# Calculated formation energy and volume per atom of crystals of space group P4_2/mnm

For 13 crystals of space group P4_2/mnm, the table reports formation energy and volume per atom as obtained from calculations with PBE. These calculations were carried out in VASP. Mean atomic masses are fixed by the composition. They do not depend on the calculations.

```
crystal	mean atomic mass (u)	formation energy (eV/atom)	volume per atom (Å³)
MgTa2O6	53.6	-2.89	11.72
Ta2ZnO6	58.1	-2.54	11.85
LuNi4P2	67.4	-0.84	12.62
TmNi4P2	66.5	-0.85	12.72
ErNi4P2	66.3	-0.84	12.77
TbNi4P2	65.1	-0.84	12.97
ZnBi2O6	64.4	-0.93	13.46
NdCo4Si2	62.3	-0.46	13.64
DyFe4Ge2	75.9	-0.30	14.17
PrNi4Ge2	74.4	-0.46	14.85
LuCo4Sn2	92.6	-0.07	16.25
YCo4Sb2	81.2	-0.23	16.34
GaFeHg2	131.7	0.13	20.15
```

Where the volume per atom is larger, the formation energy is usually higher as well. ZnBi2O6 runs against this tendency when compared with LuNi4P2. Its volume per atom is larger, with 13.46 Å³ as opposed to 12.62 Å³. Its formation energy, however, is lower, with -0.93 eV/atom as opposed to -0.84 eV/atom. The volume per atom ranges from 11.72 Å³ for MgTa2O6 to 20.15 Å³ for GaFeHg2. Averaged over the 3 crystals that contain oxygen, the volume per atom is 12.34 Å³. For the rest of the table the mean is 14.65 Å³.